# Transverse speed of sound, density and elastic constant C11 for a set of crystals that contain germanium

The following 17 crystals that contain germanium were calculated with PET-OMAD-S, using UPET. For each crystal the table shows the transverse speed of sound, density and elastic constant C11.

```
crystal       structure  transverse speed of sound (km/s)  density (g/cm³)  C11 (GPa)
CsGeCl3             R3m                              1.55              3.5      21.43
Ge11Pb3             R3m                              1.87              6.4      80.98
Li2CuGe           F-43m                              2.86              4.9      89.04
Si3Ge9Sn4          P3m1                              2.47              5.0     100.42
LiAlGe     half-Heusler                              3.62              3.3     109.97
TiGeSnC            P3m1                              2.23              5.7     111.76
LiBe2Ge2         P4/nmm                              3.13              4.0     115.09
HgGeAsN            P3m1                              1.96              7.7     116.19
ZnGeP2            I-42d                              3.34              4.2     122.65
LiSiGe              R3m                              2.99              3.2     126.30
CaGaGeH            P3m1                              2.73              4.5     130.90
SiGe              P-3m1                              3.44              3.9     143.02
Si5Ge              P3m1                              4.11              2.9     156.54
SiGe5N8             I-4                              4.34              5.4     275.08
PdWGe             P-62m                              2.41             13.5     319.68
Ge2B13             R-3m                              5.10              3.4     330.70
Zr3Ge3N8           R-3m                              4.29              6.1     373.62
```

The elastic constant C11 and the transverse speed of sound tend to go together in this table: a higher elastic constant C11 usually comes with a higher transverse speed of sound. Compare PdWGe with LiAlGe. Although PdWGe has the higher elastic constant C11 (319.68 GPa versus 109.97 GPa), its transverse speed of sound of 2.41 km/s is lower than the 3.62 km/s of LiAlGe. HgGeAsN is a further exception. Its elastic constant C11 is higher than that of Li2CuGe (116.19 GPa against 89.04 GPa), yet its transverse speed of sound is lower than that of Li2CuGe (1.96 km/s against 2.86 km/s). The transverse speed of sound is highest for Ge2B13 (5.10 km/s) and lowest for CsGeCl3 (1.55 km/s).